Surface energy and electron affinity of films that contain lithium

Computed with r2SCAN+D3(BJ)-ATM (unnamed code): surface energy and electron affinity for 7 films that contain lithium.

| crystal | crystal structure | film | surface energy (J/m²) | electron affinity (eV) |
|---|---|---|---|---|
| Na2LiRh3O6(010) | C2/m | 9.4 Å | 2.20 | 3.452 |
| Li2O(311) | antifluorite | 13.8 Å | 1.93 | 1.216 |
| LiTaO3(11-20) | R3c | 10.4 Å | 1.58 | 3.226 |
| Li2TaNbO6(11-20) | R-3 | 7.7 Å | 1.46 | 4.000 |
| Li2MgZrO4(100) | I-4m2 | 8.4 Å | 1.17 | 1.173 |
| Na5LiC6(010) | Imm2 | 6.1 Å | 0.54 | 0.944 |
| Li2TiF6(001) | P4_2/mnm | 9.1 Å | 0.40 | 3.673 |

Na2LiRh3O6(010) tops the table in surface energy with 2.20 J/m², while Li2TiF6(001) sits at the bottom with 0.40 J/m². In this set, the surface energy shows no clear trend with the electron affinity.